**Sheets that contain thallium: mean nearest-neighbour distance and band gap**

This table covers 12 sheets that contain thallium. It gives their mean nearest-neighbour distance and band gap, calculated with rev-vdW-DF2. The program was VASP 6.6.1.

```json
[
  {"crystal": "TlF", "form": "2 layers", "mean nearest-neighbour distance (Å)": 2.47, "band gap (eV)": 3.23},
  {"crystal": "AlTlBr4", "form": "2 layers", "mean nearest-neighbour distance (Å)": 2.63, "band gap (eV)": 2.59},
  {"crystal": "Al2InTlBr8", "form": "2 layers", "mean nearest-neighbour distance (Å)": 2.62, "band gap (eV)": 2.29},
  {"crystal": "TlI", "form": "2 layers", "mean nearest-neighbour distance (Å)": 3.31, "band gap (eV)": 2.29},
  {"crystal": "Tl3As5O9", "form": "single layer", "mean nearest-neighbour distance (Å)": 1.92, "band gap (eV)": 2.00},
  {"crystal": "LuTlPI", "form": "turned 180°, Tl over I", "mean nearest-neighbour distance (Å)": 2.86, "band gap (eV)": 1.49},
  {"crystal": "Tl2ICl", "form": "3 layers", "mean nearest-neighbour distance (Å)": 3.14, "band gap (eV)": 1.36},
  {"crystal": "GaTlTeSe", "form": "single layer", "mean nearest-neighbour distance (Å)": 2.69, "band gap (eV)": 1.12},
  {"crystal": "Tl4O3", "form": "2 layers", "mean nearest-neighbour distance (Å)": 2.38, "band gap (eV)": 0.98},
  {"crystal": "Ti2Tl2AsPSe10", "form": "2 layers", "mean nearest-neighbour distance (Å)": 2.44, "band gap (eV)": 0.81},
  {"crystal": "Tl2O", "form": "4 layers", "mean nearest-neighbour distance (Å)": 2.55, "band gap (eV)": 0.81},
  {"crystal": "TlAuI4", "form": "2 layers", "mean nearest-neighbour distance (Å)": 2.81, "band gap (eV)": 0.27}
]
```

Sorting by mean nearest-neighbour distance gives no clear order in the band gap.